## Computed minimum direct gap and ionisation energy of selected films with (11-20) faces

This table reports calculated minimum direct gap and ionisation energy for 9 films with (11-20) faces. The calculations used HSE06+D3(BJ) in VASP. Before these calculations, all structures were relaxed with PBE.

```
crystal            crystal structure   film  minimum direct gap (eV)  ionisation energy (eV)
LiCl(11-20)                 wurtzite  9.8 Å                    7.152                    8.57
ZnCd2S3(11-20)                  P3m1  8.1 Å                    2.882                    6.70
CuCl(11-20)                 wurtzite  7.6 Å                    3.119                    6.30
GaAgSbCl(11-20)                  R3m  4.4 Å                    2.891                    5.97
ZnCdTe2(11-20)                   R3m  9.0 Å                    2.292                    5.81
Ga2SiTe(11-20)                  P3m1  8.3 Å                    1.515                    5.20
GaInSb2(11-20)                  P3m1  9.1 Å                    1.540                    5.12
AlGaBiSb(11-20)                  R3m  6.7 Å                    0.625                    4.75
Sr2AgAuBi2(11-20)              P-6m2  4.9 Å                    1.156                    4.08
```

The ionisation energy of LiCl(11-20), 8.57 eV, is the highest ionisation energy in the set. At the other end lies Sr2AgAuBi2(11-20), with 4.08 eV. In most cases, the minimum direct gap is larger where the ionisation energy is higher. The tendency does not hold for ZnCd2S3(11-20) relative to CuCl(11-20): with 6.70 eV against 6.30 eV, ZnCd2S3(11-20) has the higher ionisation energy, but its minimum direct gap of 2.882 eV is smaller than that of CuCl(11-20), 3.119 eV. A mean ionisation energy of 6.95 eV is found for the 3 crystals that contain chlorine, against 5.28 eV for the rest.